## Computed effective hole mass and minimum direct gap for crystals of space group C2/m

This memo reports the effective hole mass and minimum direct gap of 21 crystals of space group C2/m. All values were calculated with PBEsol using VASP.

```
crystal      hole mass (mₑ)  minimum direct gap (eV)
Cs3I2Br               1.062                     3.89
K2WO4                 3.045                     4.74
YSc3Al2N6             0.354                     0.39
Al3BN4                0.863                     3.14
K2LaLuTe4             0.371                     1.42
HfSn3O8               1.540                     1.89
YGaInN3               0.658                     0.89
Sc6AlInN8             0.350                     0.49
Sc2Al2InN5            0.597                     1.94
Ba4Cu2P3Cl3           0.784                     0.30
Ca2HfPtO6             2.715                     1.55
ScGaIn4N6             0.547                     0.47
NbInO4                2.699                     3.80
Sc3BiN4               0.403                     1.29
K4CuAgP2              1.852                     1.19
TaNO                  1.080                     2.41
Y2Si2O7               2.507                     4.82
Zr3SiO8               2.584                     2.48
GaInSe3               0.538                     1.04
Zr2HfSiO8             2.399                     2.51
Bi4NClO4              0.940                     0.59
```

As a rule, though not without exceptions, the crystals with the larger minimum direct gap are also those with the larger effective hole mass. One exception is Cs3I2Br, compared with Ca2HfPtO6. Although the minimum direct gap of Cs3I2Br is larger (3.89 eV against 1.55 eV), its effective hole mass (1.062 mₑ) is smaller than that of Ca2HfPtO6 (2.715 mₑ). A mean minimum direct gap of 3.27 eV is obtained for the 3 crystals that contain silicon, against 1.75 eV for all others.